Calculated ionisation energy and electron affinity for films with (110) faces

The table lists the ionisation energy and electron affinity of 7 films with (110) faces. All values were calculated with PBEsol in VASP 6.6.1. The structures used here come from an earlier relaxation with PBE.

```
crystal,crystal structure,film,ionisation energy (eV),electron affinity (eV)
CsH(110),CsCl type,5.4 Å,2.9,0.7
NbN(110),I4_1md,5.1 Å,3.1,3.0
TiNiSi(110),half-Heusler,3.9 Å,4.2,4.1
CsCl(110),rock salt,17.5 Å,5.5,1.3
AlAgSe2(110),I-42d,10.7 Å,5.8,4.2
NbNO(110),I4_1md,9.7 Å,6.3,4.7
CdF2(110),fluorite,7.7 Å,7.5,4.8
```

The electron affinity is largest for CdF2(110) and smallest for CsH(110). The values are 4.8 eV and 0.7 eV. Crystals with a higher ionisation energy mostly have a larger electron affinity as well. There are exceptions. CsCl(110) is an exception. Its ionisation energy is higher than that of NbN(110) (5.5 eV against 3.1 eV). Yet its electron affinity is smaller: 1.3 eV against 3.0 eV.